The table lists formation energy, density and lattice parameter a for 8 crystals of space group Pmm2 that contain sulfur, calculated with SevenNet-0 in SevenNet. These results do not tell whether every crystal here can be made, and some exist only on paper.

\begin{tabular}{lrrr}
\hline
crystal & formation energy (eV/atom) & density (g/cm³) & a (Å) \\
\hline
Hg2Pb2Te2SeS & -0.26 & 6.550 & 4.764 \\
ZnCd2TeSeS & -0.58 & 5.146 & 4.255 \\
K2In2TeSO2 & -1.07 & 3.766 & 3.620 \\
Mg3Cd3SeS5 & -0.92 & 4.503 & 3.823 \\
K2Al2TeSO2 & -1.52 & 2.945 & 3.230 \\
ZrHf3S8 & -1.39 & 5.963 & 4.389 \\
K2Ga2TeSO2 & -1.16 & 3.604 & 3.311 \\
Ta3NbS10 & -0.68 & 4.995 & 4.670 \\
\hline
\end{tabular}

The highest density belongs to Hg2Pb2Te2SeS (6.550 g/cm³), the lowest density to K2Al2TeSO2 (2.945 g/cm³). A larger lattice parameter a generally goes with a higher density here, though not in every case. One exception: the lattice parameter a of Ta3NbS10 is larger than that of ZnCd2TeSeS, 4.670 Å against 4.255 Å, yet its density, 4.995 g/cm³, is lower than 5.146 g/cm³. Down the group, density rises at each step: K2Al2TeSO2 2.945 g/cm³, K2Ga2TeSO2 3.604 g/cm³, K2In2TeSO2 3.766 g/cm³. The 3 crystals that contain potassium have a mean density of 3.438 g/cm³, the rest 5.431 g/cm³.